## Density and volume per atom in crystals that contain nitrogen

Here we compare 17 crystals that contain nitrogen. We calculate their density and volume per atom with PET-MAD-S 1.6+D3(BJ), using UPET. We obtain the mean atomic mass from the formula alone, not from the calculations.

```
crystal,mean atomic mass (u),density (g/cm³),volume per atom (Å³)
YScAlN3 (Pmmm),33.81,4.9,11.457
InAlN2 (Cm),42.45,5.6,12.684
GaInN2 (R-3m),53.14,8.1,10.868
YInN2 (P-3m1),57.94,7.2,13.442
GaIn4N5 (R3m),59.90,6.8,14.610
Sc3Al4GaN8 (R-3m),26.54,4.7,9.395
Sc2InN3 (Immm),41.13,5.9,11.629
YAl3N4 (Pm),28.23,3.9,12.052
InN (wurtzite),64.41,6.9,15.401
ScInN2 (I4_1/amd),46.95,6.6,11.808
AlB5Sb3N3 (C2),40.69,3.7,18.286
YScAl2N4 (Pmm2),30.48,4.8,10.613
HfSi5N8 (Pm),30.78,4.5,11.304
Al3GaIn2N6 (P31m),38.70,5.3,12.064
YScGaN3 (Imm2),40.93,5.8,11.805
Ga5InN6 (R3),45.62,6.4,11.898
ScGaInN3 (Imm2),45.25,6.8,10.977
```

Of all entries, GaInN2 shows the highest density (8.1 g/cm³), while AlB5Sb3N3 shows the lowest density (3.7 g/cm³). The density and the mean atomic mass mostly go up together in this table. YScAl2N4 and AlB5Sb3N3 break the tendency. The density is higher for YScAl2N4 (4.8 g/cm³, against 3.7 g/cm³), while the mean atomic mass is lower for YScAl2N4 (30.48 u, against 40.69 u). AlB5Sb3N3 has heavier atoms, yet it is the less dense of the two. The reason is that its atoms take up more room, 18.286 Å³ against 10.613 Å³ for YScAl2N4. Density is the mean atomic mass divided by the volume per atom, so the extra volume outweighs the extra mass. Compare InN and ScGaInN3. Their density nearly matches (6.9 g/cm³, 6.8 g/cm³), while the mean atomic mass clearly differs (64.41 u, 45.25 u).